## Computed minimum direct gap and effective electron mass of crystals that contain selenium

For 10 crystals that contain selenium we computed the minimum direct gap and effective electron mass at the mBJ level in VASP. The results are given in the following table. All calculations start from structures relaxed with PBEsol. The mean atomic mass needs no calculation of this kind, since the formula fixes it.

```
crystal      structure  minimum direct gap (eV)  electron mass (mₑ)  mean atomic mass (u)
NaLiBi2Se4        P4mm                    0.520                 0.1                  95.5
Cd4Te3Se         P-43m                    1.714                 0.1                 113.9
AlGaIn2Se6          P1                    1.681                 0.2                  80.0
Zn3SeS2          I-4m2                    3.335                 0.2                  56.5
Zn2Al3InSe8         C2                    2.688                 0.3                  68.4
Mg4Te2SeS         P3m1                    2.899                 0.3                  57.9
Mg6Cd2Se3S5       P3m1                    2.654                 0.4                  48.0
Sn4SeS7            R3m                    1.714                 0.5                  64.9
MgSeO4            Cmcm                    5.541                 0.7                  27.9
Na2Zn2SeC         P4mm                    1.755                 0.7                  44.6
```

On the whole, the effective electron mass goes down as the mean atomic mass goes up: where the mean atomic mass is higher, the effective electron mass is mostly smaller. One exception is Zn2Al3InSe8 compared with Zn3SeS2: Zn2Al3InSe8 has the higher mean atomic mass of the two (68.4 u against 56.5 u), yet its effective electron mass is larger (0.3 mₑ against 0.2 mₑ).